We report the maximum gap near the Fermi level and substitution energy of 13 point defects in crystals that contain titanium. All values were computed with r2SCAN in VASP.

\begin{tabular}{lrrrr}
\hline
crystal & crystal structure & defect & max. gap near the Fermi level (eV) & substitution energy (eV) \\
\hline
TiO2 & Fd-3m & Ga-doped, cell of 24 atoms & 3.839 & 6.623 \\
Zr2HfTiO8 & P2 & F-doped, cell of 48 atoms & 3.366 & 0.420 \\
Sr2Ti3O8 & C2/m & Ta-doped, cell of 26 atoms & 3.187 & 1.198 \\
Zr3TiO8 & I-42m & Nb-doped, cell of 48 atoms & 2.747 & 3.306 \\
Sr2TiO4 & I4/mmm & Ta-doped, cell of 63 atoms & 2.573 & 0.972 \\
BaTiO3 & Amm2 & Ag-doped, cell of 40 atoms & 1.909 & 11.333 \\
La2Ti2O7 & Cmc2\_1 & V-doped, cell of 44 atoms & 1.852 & 2.095 \\
Ti3PbO7 & P2\_1/m & Ge-doped, cell of 44 atoms & 1.822 & 0.800 \\
MgTi2O5 & Cmcm & Ag-doped, cell of 48 atoms & 1.550 & 7.139 \\
TiZnO3 & R3c & Cu-doped, cell of 40 atoms & 1.408 & 2.148 \\
SrTiO3 & cubic perovskite & Cu-doped, cell of 35 atoms & 1.375 & 10.206 \\
TiSiC2 & Cm & N-doped, cell of 40 atoms & 1.240 & -2.507 \\
TiRuTe & half-Heusler & Se-doped, cell of 24 atoms & 1.006 & 0.232 \\
\hline
\end{tabular}

No systematic dependence of the maximum gap near the Fermi level on the substitution energy appears in these data.

All defects are neutral, and their energies are given for exchange of atoms with the pure elements.